## Table of volume per atom and formation energy for crystals of space group P3m1

This page collects the calculated volume per atom and formation energy of 10 crystals of space group P3m1, obtained with PET-OMAD-S in UPET. Mean atomic masses come from the formulas, not from the calculations.

| crystal | volume per atom (Å³) | mean atomic mass (u) | formation energy (eV/atom) |
|---|---|---|---|
| InAg2Au | 18.1 | 131.88 | 0.01 |
| Cd4Te2SeS | 30.2 | 101.98 | −0.46 |
| CdPbS2 | 29.2 | 95.93 | −0.45 |
| MgCu2Te3 | 27.1 | 89.03 | −0.19 |
| Si2SnPbC2 | 17.3 | 67.68 | 0.45 |
| Zn3TeS2 | 22.0 | 64.64 | −0.62 |
| TiMoSiGe | 15.2 | 61.13 | −0.37 |
| In3B3AsN5 | 12.0 | 43.49 | 0.16 |
| Y3Al2InN6 | 15.0 | 43.30 | −1.10 |
| ZrSi5Ge3C3 | 16.1 | 40.46 | 0.20 |

The volume per atom ranges from 12.0 Å³ for In3B3AsN5 to 30.2 Å³ for Cd4Te2SeS. On the whole, the mean atomic mass is higher where the volume per atom is larger. CdPbS2 goes against this: its volume per atom is larger than that of InAg2Au (29.2 Å³ against 18.1 Å³), yet its mean atomic mass is lower (95.93 u against 131.88 u).